**Results for films that contain palladium: mean nearest-neighbour distance and work function**

The table below collects the mean nearest-neighbour distance and work function of 8 films that contain palladium, all of which were calculated with PBEsol in the unnamed code.

```
crystal             crystal structure                     film  mean nearest-neighbour distance (Å)  work function (eV)
Ag2Au3Pd5(110)                      –  10 Å, Ag at the surface                                2.769                 5.0
BaPdSiGe2(100)                   I4mm                    6.8 Å                                2.652                 3.7
Ba2NiPdAs2(11-20)                   –   9 Å, Ni at the surface                                2.610                 3.2
Cu9Au5Pd6(111)                      –  11 Å, Pd at the surface                                2.606                 5.2
Cu5Pd2(110)                         –   9 Å, Pd at the surface                                2.513                 4.9
Cu4Pd(010)                       I4/m                    7.3 Å                                2.504                 4.7
Ga2Pd4SbAs(100)                     –   7 Å, As at the surface                                2.482                 4.7
Th5Ni4Pd6Si10(100)                  –  10 Å, Ni at the surface                                2.475                 4.0
```

Within this set, Ag2Au3Pd5(110) has the largest mean nearest-neighbour distance, at 2.769 Å, whereas Th5Ni4Pd6Si10(100) has the smallest mean nearest-neighbour distance, at 2.475 Å. The mean nearest-neighbour distance offers little guidance as to the work function here, since the two show no clear connection across the table. A close match in mean nearest-neighbour distance does not guarantee a similar work function: Ba2NiPdAs2(11-20) and Cu9Au5Pd6(111), with 2.610 Å and 2.606 Å, have a work function of 3.2 eV and 5.2 eV respectively.